Crystals that contain carbon: effective electron mass and effective hole mass

Listed below are 7 crystals that contain carbon with their effective electron mass and effective hole mass, as obtained from GLLB-SC calculations in GPAW. Lattice parameters and atomic positions come from an earlier relaxation with r2SCAN. Unlike the other quantities, the mean atomic mass requires no calculation beyond the formula.

| crystal | mean atomic mass (u) | electron mass (mₑ) | hole mass (mₑ) |
|---|---|---|---|
| AgCNO (R3m) | 37.5 | 0.72 | 1.4 |
| ZrSiC2 (P6_3mc) | 35.8 | 0.32 | 0.4 |
| Si3Sn2C (P321) | 55.6 | 0.39 | 0.4 |
| HfSiC2 (P3m1) | 57.6 | 0.42 | 1.5 |
| SiC (P3m1) | 20.0 | 0.48 | 0.6 |
| Si7SnC8 (P3m1) | 25.7 | 0.41 | 0.7 |
| TiSiC2 (P6_3mc) | 25.0 | 0.48 | 0.8 |

The table shows a tendency for the effective electron mass to be larger in crystals whose effective hole mass is larger. The tendency does not hold in every case. Compare HfSiC2 and SiC: the former has the larger effective hole mass (1.5 mₑ against 0.6 mₑ), but its effective electron mass is smaller (0.42 mₑ against 0.48 mₑ).